Calculated band gaps are given for 10 crystals that contain silicon. The calculations were done with HSE06@PBE in GPAW. A separate method, PBEsol, was used earlier to relax the structures. The mean atomic mass is not a result of the calculations. It follows from the formula.

| crystal | mean atomic mass (u) | band gap (eV) |
|---|---|---|
| Si3Sn (Imm2) | 50.74 | 0.67 |
| SiGeSn2N4 (Pmc2_1) | 49.27 | 1.10 |
| SiC (Amm2) | 20.05 | 1.11 |
| MgSiP2 (I-42d) | 28.58 | 1.93 |
| MgSiN2 (P3m1) | 20.10 | 3.01 |
| Zn4SiSnO8 (I-4) | 38.31 | 3.60 |
| Hf2SiSnO8 (Imm2) | 52.65 | 4.37 |
| CaSi6N8 (Imm2) | 21.38 | 4.48 |
| ZrSiN2F2 (Fdd2) | 30.89 | 4.53 |
| ZrSiO4 (C2/m) | 30.55 | 6.43 |

At the top of the range in band gap stands ZrSiO4, with 6.43 eV. At the bottom stands Si3Sn, with 0.67 eV. In this table, no clear relation is seen between band gap and mean atomic mass. A mean band gap of 4.80 eV is obtained for the 3 crystals that contain oxygen. The remaining crystals give 2.40 eV. SiGeSn2N4 and SiC have nearly the same band gap: 1.10 eV and 1.11 eV. Their mean atomic mass differs clearly, 49.27 u against 20.05 u.